Crystals of two elements: bulk moduli

The unnamed code was used with PBEsol to calculate bulk moduli. The calculations cover 11 crystals of two elements. The table below gives the results. The mean atomic mass is not a calculated result. It follows directly from the chemical formula.

| crystal | structure | bulk modulus (GPa) | mean atomic mass (u) |
|---|---|---|---|
| WRe3 | I4/mmm | 367 | 185.62 |
| MoPt | P-6m2 | 295 | 145.52 |
| IrGa | Pm-3m | 244 | 130.97 |
| GeRh | Pnma | 164 | 87.77 |
| LuPd | CsCl type | 112 | 140.69 |
| CdO | P6_3mc | 96 | 64.20 |
| SeS | Fm-3m | 89 | 55.52 |
| AgGa | Pm-3m | 83 | 88.80 |
| SnGe3 | I4/mmm | 67 | 84.15 |
| CaGe2 | P-3m1 | 52 | 61.78 |
| LiB | Imma | 35 | 8.88 |

As a rule, the bulk modulus is higher in crystals whose mean atomic mass is higher. The tendency does not hold for every pair. For AgGa, the mean atomic mass is higher than for CdO (88.80 u and 64.20 u), but the bulk modulus is lower (83 GPa and 96 GPa). The bulk modulus is highest for WRe3 (367 GPa) and lowest for LiB (35 GPa).